The table lists the distance to the site's neighbours, gap between filled and empty levels and change in volume per atom of 13 point defects in crystals that contain boron, calculated with HSE06 in the unnamed plane-wave code.

```json
[
  {"crystal": "BaGeB2O6", "crystal structure": "R-3", "defect": "S-doped, cell of 40 atoms", "mean distance to neighbours (Å)": 1.820, "gap between filled and empty levels (eV)": 4.992, "change in volume (%)": 3.347},
  {"crystal": "CuBC4N4", "crystal structure": "P-43m", "defect": "As-doped, cell of 40 atoms", "mean distance to neighbours (Å)": 1.635, "gap between filled and empty levels (eV)": 4.020, "change in volume (%)": 3.538},
  {"crystal": "BaBBiS4", "crystal structure": "P-1", "defect": "Zn-doped, cell of 42 atoms", "mean distance to neighbours (Å)": 2.228, "gap between filled and empty levels (eV)": 0.000, "change in volume (%)": -0.324},
  {"crystal": "CaPdBN", "crystal structure": "P4/nmm", "defect": "O-doped, cell of 32 atoms", "mean distance to neighbours (Å)": 1.376, "gap between filled and empty levels (eV)": 0.000, "change in volume (%)": -0.205},
  {"crystal": "CuBSe2", "crystal structure": "I-42d", "defect": "I-doped, cell of 32 atoms", "mean distance to neighbours (Å)": 2.442, "gap between filled and empty levels (eV)": 0.998, "change in volume (%)": 2.359},
  {"crystal": "CuBS2", "crystal structure": "I-42d", "defect": "Ag-doped, cell of 40 atoms", "mean distance to neighbours (Å)": 2.440, "gap between filled and empty levels (eV)": 2.776, "change in volume (%)": 1.435},
  {"crystal": "KZn2BBr2O3", "crystal structure": "R32", "defect": "As-doped, cell of 36 atoms", "mean distance to neighbours (Å)": 2.031, "gap between filled and empty levels (eV)": 1.824, "change in volume (%)": 0.542},
  {"crystal": "AlAg2BS4", "crystal structure": "I-4", "defect": "In-doped, cell of 40 atoms", "mean distance to neighbours (Å)": 2.431, "gap between filled and empty levels (eV)": 2.984, "change in volume (%)": 4.144},
  {"crystal": "B", "crystal structure": "R-3m", "defect": "Be-doped, cell of 48 atoms", "mean distance to neighbours (Å)": 1.837, "gap between filled and empty levels (eV)": 0.519, "change in volume (%)": 0.886},
  {"crystal": "SrB2C2", "crystal structure": "I4/mcm", "defect": "Ga-doped, cell of 40 atoms", "mean distance to neighbours (Å)": 1.840, "gap between filled and empty levels (eV)": 0.795, "change in volume (%)": 3.214},
  {"crystal": "BP", "crystal structure": "wurtzite", "defect": "Hg-doped, cell of 72 atoms", "mean distance to neighbours (Å)": 2.314, "gap between filled and empty levels (eV)": 0.000, "change in volume (%)": 2.421},
  {"crystal": "BN", "crystal structure": "wurtzite", "defect": "In-doped, cell of 72 atoms", "mean distance to neighbours (Å)": 1.914, "gap between filled and empty levels (eV)": 6.317, "change in volume (%)": 3.802},
  {"crystal": "Ga3B4P7", "crystal structure": "I-4m2", "defect": "16.7% Ge", "mean distance to neighbours (Å)": 2.309, "gap between filled and empty levels (eV)": 0.000, "change in volume (%)": -0.419}
]
```

As a tendency, the change in volume per atom was larger for crystals with a larger gap between filled and empty levels. Against this tendency, the change in volume per atom of As-doped KZn2BBr2O3 (0.542 %) was smaller than that of Hg-doped BP (2.421 %), even though its gap between filled and empty levels was larger (1.824 eV against 0.000 eV).